Here are 7 crystals of two elements. The columns show minimum direct gaps. These are calculated values. The method is RPBE, and the program is VASP 6.6.1. The structures came from an earlier relaxation. That relaxation used r2SCAN. The mean atomic mass is known from the formula alone. The calculations do not produce it.

| crystal | minimum direct gap (eV) | mean atomic mass (u) |
|---|---|---|
| BaO2 (Pnma) | 3.726 | 56.44 |
| SiGe (wurtzite) | 0.544 | 50.36 |
| GeO2 (P3_221) | 3.719 | 34.88 |
| GeO2 (P6_222) | 3.497 | 34.88 |
| AlN (zinc blende) | 4.221 | 20.49 |
| AlN (wurtzite) | 4.288 | 20.49 |
| BN (wurtzite) | 8.345 | 12.41 |

The minimum direct gap tends to go against the mean atomic mass. Crystals whose mean atomic mass is higher mostly have a minimum direct gap that is smaller. An exception is BaO2 compared with GeO2 (P6_222). Its mean atomic mass is higher: 56.44 u versus 34.88 u. Its minimum direct gap is larger: 3.726 eV versus 3.497 eV. Among these crystals, BN has the largest minimum direct gap. SiGe has the smallest one. Consider the crystals that contain nitrogen. There are 3 of them. On average their minimum direct gap is 5.618 eV, against 2.872 eV for the others.